For 12 crystals of space group P31m that contain sulfur, the table gives the density, formation energy and mean nearest-neighbour distance as calculated with PET-OMat-S in UPET 0.3.1.

| crystal | density (g/cm³) | formation energy (eV/atom) | mean nearest-neighbour distance (Å) |
|---|---|---|---|
| Hg3SeS2 | 7.296 | -0.14 | 2.616 |
| ZnHg8Te6S3 | 7.149 | -0.16 | 2.684 |
| Pb6Te3SeS2 | 6.112 | -0.36 | 2.947 |
| AlGa2Ag3S6 | 4.899 | -0.47 | 2.438 |
| Zn3Pb3TeSe3S2 | 5.694 | -0.48 | 2.567 |
| Pb3SeS2 | 6.141 | -0.48 | 2.911 |
| Cd6TeSe2S3 | 5.046 | -0.59 | 2.618 |
| MgZn3Sn2Se3S3 | 4.185 | -0.60 | 2.506 |
| Cd12TeSe2S9 | 4.834 | -0.61 | 2.590 |
| Mg2Zn3SnSe3S3 | 3.888 | -0.78 | 2.480 |
| Zn5CdS6 | 4.140 | -0.78 | 2.372 |
| Zn6SeS5 | 4.211 | -0.80 | 2.368 |

The mean nearest-neighbour distance and the density mostly go up together in this table. Pb6Te3SeS2 and Hg3SeS2 break the tendency. The mean nearest-neighbour distance is larger for Pb6Te3SeS2 (2.947 Å, against 2.616 Å), while the density is lower for Pb6Te3SeS2 (6.112 g/cm³, against 7.296 g/cm³). Another exception appears when we compare Mg2Zn3SnSe3S3 with Zn6SeS5. Although Mg2Zn3SnSe3S3 shows the larger mean nearest-neighbour distance (2.480 Å against 2.368 Å for Zn6SeS5), its density is lower, with 3.888 g/cm³ against 4.211 g/cm³.